**Table of volume per atom and density for crystals that contain palladium**

Calculations with r2SCAN in VASP 6.6.1 give the volume per atom and density of the 10 crystals that contain palladium shown in the table. Mean atomic masses derive from the formulas, not from the calculations.

```json
[
  {"crystal": "HfPd3", "structure": "Cu3Au type", "volume per atom (Å³)": 15.7, "density (g/cm³)": 13.12, "mean atomic mass (u)": 124.44},
  {"crystal": "PdRh5", "structure": "P-3m1", "volume per atom (Å³)": 14.0, "density (g/cm³)": 12.31, "mean atomic mass (u)": 103.49},
  {"crystal": "LuPdBi", "structure": "half-Heusler", "volume per atom (Å³)": 24.1, "density (g/cm³)": 11.25, "mean atomic mass (u)": 163.46},
  {"crystal": "Co6NiPd", "structure": "Pmm2", "volume per atom (Å³)": 11.3, "density (g/cm³)": 9.54, "mean atomic mass (u)": 64.84},
  {"crystal": "Ti4PdPt3SiSn3", "structure": "R3m", "volume per atom (Å³)": 19.0, "density (g/cm³)": 9.23, "mean atomic mass (u)": 105.61},
  {"crystal": "LaInPd2", "structure": "P6_3/mmc", "volume per atom (Å³)": 22.1, "density (g/cm³)": 8.75, "mean atomic mass (u)": 116.64},
  {"crystal": "SmGa3Pd", "structure": "I-4m2", "volume per atom (Å³)": 19.2, "density (g/cm³)": 8.04, "mean atomic mass (u)": 93.19},
  {"crystal": "CoNi2PdSi2Ge2", "structure": "Pmm2", "volume per atom (Å³)": 12.8, "density (g/cm³)": 7.88, "mean atomic mass (u)": 60.52},
  {"crystal": "PdSi2", "structure": "fluorite", "volume per atom (Å³)": 16.0, "density (g/cm³)": 5.62, "mean atomic mass (u)": 54.20},
  {"crystal": "PdF3", "structure": "R-3c", "volume per atom (Å³)": 13.1, "density (g/cm³)": 5.20, "mean atomic mass (u)": 40.85}
]
```

- The density ranges from 5.20 g/cm³ for PdF3 to 13.12 g/cm³ for HfPd3.
- Mean atomic mass and density tend to rise together, a higher mean atomic mass mostly going with a higher density.
- Although the mean atomic mass of LaInPd2 is higher than that of PdRh5 (116.64 u against 103.49 u), its density is lower (8.75 g/cm³ against 12.31 g/cm³).
- Although the atoms of LaInPd2 are heavier than those of PdRh5, each occupies 22.1 Å³ against 14.0 Å³, which makes LaInPd2 the less dense crystal.